The table below lists the minimum direct gap and lattice parameter a of 11 crystals of space group P-31m, as calculated with rev-vdW-DF2 in VASP.

| crystal | minimum direct gap (eV) | a (Å) |
|---|---|---|
| InGeTe3 | 0.52 | 7.19 |
| AlSnTe3 | 0.57 | 7.16 |
| InSiTe3 | 0.57 | 7.12 |
| ScSiTe3 | 0.86 | 7.02 |
| AlGeTe3 | 0.98 | 6.97 |
| ZrSnCl6 | 2.45 | 6.26 |
| ZrGeCl6 | 2.51 | 6.22 |
| Zr2PtS6 | 1.25 | 6.14 |
| Hf2TiS6 | 0.99 | 6.14 |
| TiPt2S6 | 0.70 | 6.03 |
| CaSb2O6 | 2.95 | 5.30 |

Of all the entries, InGeTe3 shows the largest lattice parameter a (7.19 Å) and CaSb2O6 the smallest (5.30 Å). A larger minimum direct gap is usually accompanied by a smaller lattice parameter a in this table. An exception is ZrSnCl6 compared with TiPt2S6. Its minimum direct gap is larger: 2.45 eV versus 0.70 eV. Its lattice parameter a is larger: 6.26 Å versus 6.03 Å. Averaged over the 5 crystals that contain tellurium, the lattice parameter a is 7.09 Å. For the remaining crystals the average is 6.01 Å.